**Volume per atom, formation energy and density of crystals that contain copper**

What follows is a table of 15 crystals that contain copper. The volume per atom, formation energy and density given for each were calculated in GPAW with PBEsol.

| crystal | structure | volume per atom (Å³) | formation energy (eV/atom) | density (g/cm³) |
|---|---|---|---|---|
| CuAuPdSn | Pmm2 | 16.068 | -0.24 | 12.55 |
| Ga2Cu3Ag3 | P-6m2 | 14.386 | -0.02 | 9.43 |
| Al4Cu2W3 | C222 | 14.430 | 0.26 | 10.06 |
| Cu2HgSnSe2S2 | Fmm2 | 22.560 | -0.30 | 6.15 |
| NiCu3 | Cmmm | 11.090 | 0.01 | 9.33 |
| Al2CoCu | Pmn2_1 | 12.284 | -0.33 | 5.96 |
| Zn2Cu4GeSnSe8 | C2 | 22.120 | -0.35 | 5.67 |
| YCu | Pnma | 20.740 | -0.26 | 6.10 |
| NiCu7 | C2/m | 11.274 | 0.00 | 9.27 |
| CuF | wurtzite | 11.186 | -0.85 | 6.13 |
| InCoCu | P6_3/mmc | 13.928 | 0.16 | 9.43 |
| AlCuAg2 | Cm | 14.875 | -0.08 | 8.55 |
| AlCu | CsCl type | 13.013 | -0.16 | 5.78 |
| CuBr | P6_3/mmc | 21.056 | -0.28 | 5.66 |
| La2HfCuS6 | Fm-3m | 20.995 | -1.36 | 5.63 |

A higher density mostly goes together with a higher formation energy in this table, although some crystals depart from this. The tendency does not hold for CuAuPdSn and NiCu3. Here the crystal with the higher density, CuAuPdSn (12.55 g/cm³ against 9.33 g/cm³), has the lower formation energy: -0.24 eV/atom against 0.01 eV/atom. The density of Zn2Cu4GeSnSe8 (5.67 g/cm³) is close to that of La2HfCuS6 (5.63 g/cm³). Their formation energy, however, differs clearly, -0.35 eV/atom against -1.36 eV/atom. The highest density in the table belongs to CuAuPdSn (12.55 g/cm³), the lowest to La2HfCuS6 (5.63 g/cm³).